# Computed net spin moment per atom and degree of spin polarisation near the Fermi level of crystals that contain oxygen

The following table gives calculated net spin moment per atom and degree of spin polarisation near the Fermi level for 11 crystals that contain oxygen. The calculations used r2SCAN+rVV10 as implemented in VASP 6.6.1. Before these calculations, the structures had been relaxed using PBEsol.

\begin{tabular}{lrr}
\hline
crystal & net moment per atom (μB) & degree of spin polarisation (\%) \\
\hline
FeNi2O3 (P-3m1) & 1.3 & 100.0 \\
NbMn2FeO6 (R3) & 1.1 & 36.5 \\
LaFeO3 (R-3c) & 0.8 & 41.6 \\
NdAlO3 (cubic perovskite) & 0.6 & 100.0 \\
Ba2NbFeO6 (P4/mmm) & 0.5 & 49.1 \\
Ba2FeWO6 (Fm-3m) & 0.4 & 100.0 \\
YVO3 (Imma) & 0.4 & 100.0 \\
Ba2CoWO6 (Fm-3m) & 0.3 & 100.0 \\
La2AlFeO6 (R-3) & 0.2 & 43.8 \\
HfTi2PbO6 (P4/mmm) & 0.2 & 66.1 \\
Sr2VBiO6 (P4/mmm) & 0.1 & 39.2 \\
\hline
\end{tabular}

Of all entries, the largest net spin moment per atom belongs to FeNi2O3 (1.3 μB) and the smallest net spin moment per atom to Sr2VBiO6 (0.1 μB). Knowing the net spin moment per atom of one of these crystals gives little indication of its degree of spin polarisation near the Fermi level. The 6 crystals that contain iron have a mean net spin moment per atom of 0.7 μB. For the others, the mean is 0.3 μB.